Calculations with LDA in CP2K give the density and band gap of the 10 crystals that contain magnesium shown in the table.

```
crystal	structure	density (g/cm³)	band gap (eV)
MgSiAsP	R3m	3.003	0.000
Mg2Sb	antifluorite	3.408	0.000
Mg3CdF8	Pmmm	3.926	4.530
MgGeAs2	P3m1	4.175	0.000
Mg6HgSn	P4/mmm	4.537	0.000
MgCuO2	P-6m2	4.683	0.000
Mg2SbTe2	P6_3/mmc	5.150	0.000
MgSnN2	Pna2_1	5.237	1.580
Y2MgNiAg	Cmmm	5.923	0.000
MgTiGe2Te5	P3m1	5.996	0.000
```

Within this set, the band gap does not follow the density in any clear way. The band gaps from LDA are usually below the measured ones. LDA usually gives volumes slightly smaller than measured, and therefore densities slightly too high. The calculations leave open whether each of these crystals can be made. Some exist only on paper.